Worked example: minimum direct gaps of crystals that contain potassium

This table gives calculated values of minimum direct gaps for 7 crystals that contain potassium. The calculations were done with SCAN in VASP. These calculations start from crystal structures that had been relaxed with another method, namely PBE. The mean atomic mass is fixed by the formula alone, so it does not depend on the calculations.

| crystal | structure | minimum direct gap (eV) | mean atomic mass (u) |
|---|---|---|---|
| KAg3Se2 | C2/m | 0.341 | 86.77 |
| KNbS3 | R3m | 1.564 | 45.64 |
| KSbO2 | R-3m | 1.616 | 48.21 |
| KLiTe2H2 | Pm | 2.622 | 50.54 |
| KAlO2 | Fd-3m | 3.507 | 24.52 |
| KScZr2O6 | Pmm2 | 3.896 | 36.25 |
| KCl | rock salt | 5.675 | 37.27 |

As a rule, crystals with a higher mean atomic mass have a smaller minimum direct gap, though there are exceptions. Not every pair follows this. The minimum direct gap of KLiTe2H2 (2.622 eV) is larger than that of KNbS3 (1.564 eV), even though KLiTe2H2 has a higher mean atomic mass, 50.54 u against 45.64 u. Of the crystals in the table, KCl has the largest minimum direct gap, at 5.675 eV, and KAg3Se2 has the smallest, at 0.341 eV.